Computed maximum zone-centre phonon frequency without LO shift and band gap for a set of crystals of two elements

This section reports the maximum zone-centre phonon frequency without LO shift and band gap of 9 crystals of two elements. The values were calculated with SIESTA, using PBEsol+D3(BJ).

<table>
<tr><th>crystal</th><th>structure</th><th>max. phonon at Γ, no LO shift (cm⁻¹)</th><th>band gap (eV)</th></tr>
<tr><td>Sb2Te3</td><td>R-3m</td><td>174.89</td><td>0.00</td></tr>
<tr><td>HgSe</td><td>zinc blende</td><td>159.95</td><td>0.00</td></tr>
<tr><td>InSe</td><td>P6_3/mmc</td><td>237.39</td><td>0.38</td></tr>
<tr><td>PbSe</td><td>zinc blende</td><td>122.85</td><td>0.62</td></tr>
<tr><td>CdSe</td><td>zinc blende</td><td>186.83</td><td>0.69</td></tr>
<tr><td>K2S</td><td>antifluorite</td><td>190.26</td><td>2.57</td></tr>
<tr><td>Na2S</td><td>antifluorite</td><td>228.97</td><td>2.66</td></tr>
<tr><td>MgI2</td><td>R-3m</td><td>287.42</td><td>3.00</td></tr>
<tr><td>CO2</td><td>P4_12_12</td><td>1265.98</td><td>6.33</td></tr>
</table>

Of the crystals listed, CO2 has the highest maximum zone-centre phonon frequency without LO shift, 1265.98 cm⁻¹, and PbSe has the lowest maximum zone-centre phonon frequency without LO shift, 122.85 cm⁻¹. A broad positive relation between band gap and maximum zone-centre phonon frequency without LO shift is observed: a larger band gap mostly goes with a higher maximum zone-centre phonon frequency without LO shift. A counterexample is PbSe, whose band gap (0.62 eV) is larger than that of Sb2Te3 (0.00 eV) but whose maximum zone-centre phonon frequency without LO shift (122.85 cm⁻¹) is lower than the value for Sb2Te3 (174.89 cm⁻¹).